**Elastic constant C13, elastic constant C33 and density of states near the Fermi level for a set of crystals that contain carbon**

Below are calculated values of elastic constant C13, elastic constant C33 and density of states near the Fermi level for 10 crystals that contain carbon. The calculations used LDA in the unnamed plane-wave code.

<table>
<tr><th>crystal</th><th>C13 (GPa)</th><th>C33 (GPa)</th><th>DOS within 0.2 eV of the Fermi level (states/eV per atom)</th></tr>
<tr><td>Si2Sn3C (I-4m2)</td><td>57.52</td><td>122.0</td><td>0.095</td></tr>
<tr><td>Si3GeSnC3 (P3m1)</td><td>89.42</td><td>330.1</td><td>0.138</td></tr>
<tr><td>YTaC2 (R-3m)</td><td>137.69</td><td>450.7</td><td>0.171</td></tr>
<tr><td>WMo2C3 (P-6m2)</td><td>194.38</td><td>953.8</td><td>0.190</td></tr>
<tr><td>Si2Pb3C (I-4m2)</td><td>47.58</td><td>86.0</td><td>0.228</td></tr>
<tr><td>TiTaNbC3 (P3m1)</td><td>194.52</td><td>567.8</td><td>0.318</td></tr>
<tr><td>MoSiC2 (P6_3mc)</td><td>129.98</td><td>472.2</td><td>0.351</td></tr>
<tr><td>NbSiC2 (P6_3mc)</td><td>118.83</td><td>413.6</td><td>0.410</td></tr>
<tr><td>TaC (P-62m)</td><td>233.65</td><td>572.8</td><td>0.622</td></tr>
<tr><td>Mn6ZnGeC2 (P4/mmm)</td><td>117.12</td><td>500.6</td><td>0.811</td></tr>
</table>

Crystals with a higher elastic constant C13 mostly have a higher elastic constant C33 as well. The tendency has exceptions. YTaC2 and Mn6ZnGeC2 do not fit the tendency. The elastic constant C13 is 137.69 GPa for YTaC2 and 117.12 GPa for Mn6ZnGeC2. The elastic constant C33 is 450.7 GPa for YTaC2 and 500.6 GPa for Mn6ZnGeC2, so the elastic constant C33 of YTaC2 is lower. Averaged over the 5 crystals that contain silicon, the elastic constant C33 is 284.8 GPa. Averaged over all others, it is 609.1 GPa.